Minimum optical phonon frequency, elastic constant C13 and Young's modulus for crystals of two elements

The table below lists the minimum optical phonon frequency, elastic constant C13 and Young's modulus of 10 crystals of two elements, calculated with PET-OMat-S in UPET 0.3.1. The column of mean atomic mass derives from the chemical formula rather than from the calculations.

| crystal | min. optical phonon at Γ (cm⁻¹) | C13 (GPa) | Young's modulus (GPa) | mean atomic mass (u) |
|---|---|---|---|---|
| ReW3 (P4/mmm) | 59.30 | 222 | 356.41 | 184.4 |
| HfAg3 (P6_3/mmc) | 26.98 | 81 | 80.89 | 125.5 |
| B2Te5 (I4/m) | 85.23 | 12 | 41.88 | 94.2 |
| In2Co3 (R-3m) | 70.62 | 51 | 95.55 | 81.3 |
| CoRh (P-3m1) | 74.80 | 112 | 294.16 | 80.9 |
| La2O3 (P-3m1) | 97.69 | 79 | 98.14 | 65.2 |
| SrNi5 (P6/mmm) | 96.74 | 81 | 143.04 | 63.5 |
| Sc4Te (P-42_1c) | 65.48 | 32 | 78.56 | 61.5 |
| Al2Ru (I4/mmm) | 238.10 | 117 | 265.85 | 51.7 |
| Ru2O3 (R-3c) | 182.61 | 194 | 150.26 | 50.0 |

On the whole, the Young's modulus follows the elastic constant C13, with a higher elastic constant C13 usually accompanied by a higher Young's modulus. One case against the tendency: Ru2O3, with a higher elastic constant C13 than CoRh (194 GPa against 112 GPa), has a Young's modulus of 150.26 GPa, which is lower than the 294.16 GPa of CoRh. At 222 GPa, the elastic constant C13 of ReW3 is the highest in the table, while B2Te5 has the lowest, 12 GPa.